Computed minimum direct gap and extinction coefficient at 589 nm for a set of crystals that contain oxygen

Calculated values of minimum direct gap and extinction coefficient at 589 nm are reported here for 6 crystals that contain oxygen. They were obtained with VASP 6.6.1 at the r2SCAN level.

```
crystal                    minimum direct gap (eV)  extinction coefficient at 589 nm
HfGeO3 (cubic perovskite)                    2.162                              0.02
Li3BiO4 (I-43m)                              1.717                              0.30
GeSnO3 (cubic perovskite)                    2.737                              0.00
Ti3Bi4O12 (I4/mmm)                           2.773                              0.00
TeO2 (P4_12_12)                              3.486                              0.00
Ba3CdO4 (Amm2)                               0.581                              0.23
```

- TeO2 shows the largest minimum direct gap of all entries, 3.486 eV. At the other end of the range lies Ba3CdO4, with 0.581 eV.
- Crystals with a higher extinction coefficient at 589 nm generally have a smaller minimum direct gap, although the trend is not without exceptions.
- The trend does not hold for Li3BiO4 and Ba3CdO4. The extinction coefficient at 589 nm is higher for Li3BiO4 (0.30) than for Ba3CdO4 (0.23), but the minimum direct gap of Li3BiO4, 1.717 eV, is larger than the 0.581 eV of Ba3CdO4.